Computed effective hole masses of crystals that contain oxygen

Calculations with AK13 in VASP 6.6.1 gave effective hole masses for 9 crystals that contain oxygen. The table collects the results. Relaxation of the structures was done separately, with r2SCAN. Unlike the other columns, the mean atomic mass follows directly from the formula.

```
crystal	mean atomic mass (u)	hole mass (mₑ)
Ca2MgO3 (P-3m1)	25	1.2
ScAsO4 (Cmmm)	31	2.3
Ca2ZnO3 (P-3m1)	32	1.1
ScSbO4 (Cmmm)	38	2.1
Ca3HfSnO7 (I4mm)	44	1.6
Al2AgAuO4 (P-6m2)	53	0.6
Pb4TeSO10 (Cm)	72	2.1
CdPbO3 (R-3)	74	2.0
Pb2TeO5 (C2/m)	78	1.8
```

Across this table, knowing the effective hole mass of a crystal says little about its mean atomic mass. The effective hole mass ranges from 0.6 mₑ for Al2AgAuO4 to 2.3 mₑ for ScAsO4.